For 10 crystals that contain zirconium, the elastic constant C33, maximum zone-centre phonon frequency without LO shift, bulk modulus and transverse speed of sound were calculated with PBEsol, using VASP. The results are gathered in the table below. Calculations of this kind do not tell us whether all of these crystals can actually be made, and some of them exist only on paper.

```
crystal    structure  C33 (GPa)  max. phonon at Γ, no LO shift (cm⁻¹)  bulk modulus (GPa)  transverse speed of sound (km/s)
Zr2Mo3N5       P-6m2      688.0                                591.91                 313                             4.442
Zr2HfNbN4      P-6m2      555.2                                661.13                 286                             4.177
Zr2TiNbN4      P-6m2      580.6                                668.12                 285                             4.586
Zr2CO         P4/mmm      544.1                                531.59                 237                             4.418
LuZrN2          R-3m      425.6                                564.51                 229                             4.137
ZrAl          P4/mmm      155.3                                285.23                 111                             3.354
La2ZrPbO6        R-3      116.4                                637.90                  95                             2.540
Ce2ZrS6        P-3m1       94.0                                293.02                  91                             2.259
ZrCuPb2       P4/nmm      133.2                                164.61                  90                             1.677
YZrHf2         P-6m2      162.1                                156.26                  86                             2.250
```

Of all the crystals listed, Zr2Mo3N5 has the highest bulk modulus, at 313 GPa. The lowest bulk modulus belongs to YZrHf2, at 86 GPa. There is a tendency in the table for the bulk modulus to be higher where the transverse speed of sound is higher.

The tendency is not without exceptions. Compare Zr2TiNbN4 with Zr2Mo3N5: the transverse speed of sound of Zr2TiNbN4, 4.586 km/s, is higher than the 4.442 km/s of Zr2Mo3N5, and yet the bulk modulus of Zr2TiNbN4, 285 GPa, is lower than that of Zr2Mo3N5, 313 GPa. On average, the bulk modulus is 278 GPa for the 4 crystals that contain nitrogen and 118 GPa for the rest.